# Computed density, lattice parameter a and density of states near the Fermi level for crystals of space group P-6 that contain germanium

The following table contains the density, lattice parameter a and density of states near the Fermi level of 11 crystals of space group P-6 that contain germanium. These values were obtained by calculation with r2SCAN, run in VASP. The column of mean atomic mass followed from the formula alone and was not part of the calculated results.

| crystal | density (g/cm³) | a (Å) | mean atomic mass (u) | DOS within 0.2 eV of the Fermi level (states/eV per atom) |
|---|---|---|---|---|
| Ti3Co3Si2Ge | 6.40 | 6.04 | 50 | 0.68 |
| Ti3Co3SiGe2 | 6.88 | 6.05 | 55 | 0.70 |
| Nb3Co3Si2Ge | 7.95 | 6.20 | 65 | 0.64 |
| Ni3Pd3Si2Ge | 9.01 | 6.15 | 69 | 0.25 |
| Pd6Si2Ge | 9.78 | 6.55 | 85 | 0.20 |
| Pd6SiGe2 | 10.09 | 6.60 | 90 | 0.20 |
| Hf3Co3Si2Ge | 10.79 | 6.27 | 93 | 0.61 |
| Pd3Pt3Si2Ge | 12.95 | 6.48 | 115 | 0.19 |
| Pt6Si2Ge | 16.13 | 6.53 | 144 | 0.19 |
| Pt6SiGe2 | 16.28 | 6.64 | 149 | 0.19 |
| Ir6Si2Ge | 16.51 | 6.30 | 142 | 0.93 |

Of the crystals in the table, Pt6SiGe2 had the largest lattice parameter a, at 6.64 Å, and Ti3Co3Si2Ge the smallest, at 6.04 Å. On the whole, where the mean atomic mass was higher, the lattice parameter a was larger too. This tendency did not hold for Ir6Si2Ge and Pd6Si2Ge. Although Ir6Si2Ge had the higher mean atomic mass (142 u against 85 u), its lattice parameter a of 6.30 Å was smaller than the 6.55 Å of Pd6Si2Ge. Splitting the table gave a mean lattice parameter a of 6.14 Å for the 4 crystals that contain cobalt and of 6.46 Å for the others.